### Crystals that contain sulfur and their density and volume per atom

Calculations with HISS in the unnamed plane-wave code provided the density and volume per atom for the 7 crystals that contain sulfur in the following table. The mean atomic mass is not a result of the calculations but follows directly from the formula.

\begin{tabular}{lrrrr}
\hline
crystal & structure & density (g/cm³) & volume per atom (Å³) & mean atomic mass (u) \\
\hline
BaTiS3 & cubic perovskite & 4.27 & 21.9 & 56.3 \\
Pb2SeS & P4/nmm & 7.86 & 27.8 & 131.4 \\
ZnS & wurtzite & 4.13 & 19.6 & 48.7 \\
Pb2SeS & P4/mmm & 7.86 & 27.7 & 131.4 \\
BaTiS3 & P4mm & 4.20 & 22.3 & 56.3 \\
SiS2 & P3\_221 & 2.40 & 21.3 & 30.7 \\
PbS & rock salt & 7.54 & 26.3 & 119.6 \\
\hline
\end{tabular}

At 27.8 Å³, the volume per atom of Pb2SeS (P4/nmm) is the largest in the table, while ZnS has the smallest, 19.6 Å³. On the whole, the mean atomic mass follows the volume per atom, with a larger volume per atom usually accompanied by a higher mean atomic mass. For SiS2 and ZnS, the tendency is reversed. Although SiS2 has the larger volume per atom (21.3 Å³ against 19.6 Å³), its mean atomic mass of 30.7 u is lower than that of ZnS, 48.7 u. A mean volume per atom of 27.3 Å³ holds for the 3 crystals that contain lead, against 21.3 Å³ for all others.